For 10 point defects in crystals that contain nitrogen, we calculated the maximum atomic spin moment, maximum gap near the Fermi level and outward shift of the neighbours. The calculations used PBE and were carried out in GPAW.

| crystal | crystal structure | defect | max. spin moment of an atom (μB) | max. gap near the Fermi level (eV) | mean outward shift of neighbours (Å) |
|---|---|---|---|---|---|
| Ge3N4 | I-43d | N vacancy, cell of 27 atoms | 0.07 | 0.83 | -0.089 |
| AlB2N3 | Cm | N vacancy (next to 1 B), cell of 29 atoms | 0.09 | 0.69 | 0.002 |
| Ge2N2O | Cmc2_1 | N vacancy, cell of 29 atoms | 0.11 | 1.24 | -0.096 |
| ScAlInN3 | P3m1 | N vacancy (next to 3 In and 3 Sc), cell of 23 atoms | 0.12 | 1.18 | -0.004 |
| AlB5N6 | P31m | N vacancy (site 1 of 3), cell of 35 atoms | 0.12 | 2.20 | 0.095 |
| ScAlN2 | P-4m2 | Al vacancy, cell of 31 atoms | 0.20 | 2.41 | 0.444 |
| Si5GeN8 | Pm | N vacancy (site 2 of 8), cell of 27 atoms | 0.22 | 1.40 | -0.081 |
| Si3N4 | I-43d | Si vacancy, cell of 27 atoms | 0.24 | 3.30 | 0.128 |
| Ge2SiN4 | I-42d | Si vacancy, cell of 27 atoms | 0.26 | 1.37 | 0.066 |
| Si3Ge3N8 | P-6 | Si vacancy, cell of 27 atoms | 0.36 | 2.04 | 0.112 |

In most cases, the crystals with the larger maximum gap near the Fermi level also show the larger outward shift of the neighbours. The tendency does not hold for the N vacancy in Ge2N2O and the N vacancy in AlB2N3. Of the two, the N vacancy in Ge2N2O has the larger maximum gap near the Fermi level, at 1.24 eV compared with 0.69 eV. But its outward shift of the neighbours of -0.096 Å is smaller than the 0.002 Å of the N vacancy in AlB2N3. At the top of the outward shift of the neighbours scale sits the Al vacancy in ScAlN2, with 0.444 Å. At the bottom sits the N vacancy in Ge2N2O, with -0.096 Å.